**Computed change in volume per atom, substitution energy and density of states near the Fermi level of zinc-doped crystals**

For 7 zinc-doped crystals, the change in volume per atom, substitution energy and density of states near the Fermi level were computed with VASP 6.6.1 using PBE. The values are collected in the table below.

| crystal | crystal structure | defect | change in volume (%) | substitution energy (eV) | DOS within 0.4 eV of the Fermi level (states/eV per atom) |
|---|---|---|---|---|---|
| Li9Al4 | C2/m | Zn-doped, cell of 26 atoms | -0.534 | 0.1 | 0.29 |
| Ta2Ag2Te3S3 | Amm2 | Zn-doped, cell of 30 atoms | -0.530 | 0.0 | 0.22 |
| Al | fcc | Zn-doped, cell of 36 atoms | -0.172 | 0.1 | 0.40 |
| Al2Ir | P4/mmm | Zn-doped, cell of 24 atoms | 0.093 | 0.3 | 0.31 |
| Al4CuRh | I422 | Zn-doped, cell of 24 atoms | 0.094 | 0.5 | 0.42 |
| FeCo | R-3m | Zn-doped, cell of 32 atoms | 0.229 | -0.2 | 1.15 |
| InCoO3 | P6_3/mmc | Zn-doped, cell of 30 atoms | 1.468 | -0.8 | 0.56 |

At the upper end of the density of states near the Fermi level values stands Zn-doped FeCo with 1.15 states/eV per atom. The lower end is held by Zn-doped Ta2Ag2Te3S3, with 0.22 states/eV per atom. The table shows a general tendency for the change in volume per atom to rise with the density of states near the Fermi level, even if individual crystals depart from it. A comparison of Zn-doped Li9Al4 with Zn-doped Ta2Ag2Te3S3 runs the other way. With 0.29 states/eV per atom against 0.22 states/eV per atom, the density of states near the Fermi level of Zn-doped Li9Al4 is higher, while its change in volume per atom, -0.534 % against -0.530 %, is smaller. The 4 crystals that contain aluminium have a mean density of states near the Fermi level of 0.35 states/eV per atom, compared with 0.64 states/eV per atom for the rest. Here the defects carry no charge, and the energies assume that atoms are exchanged with the pure elements.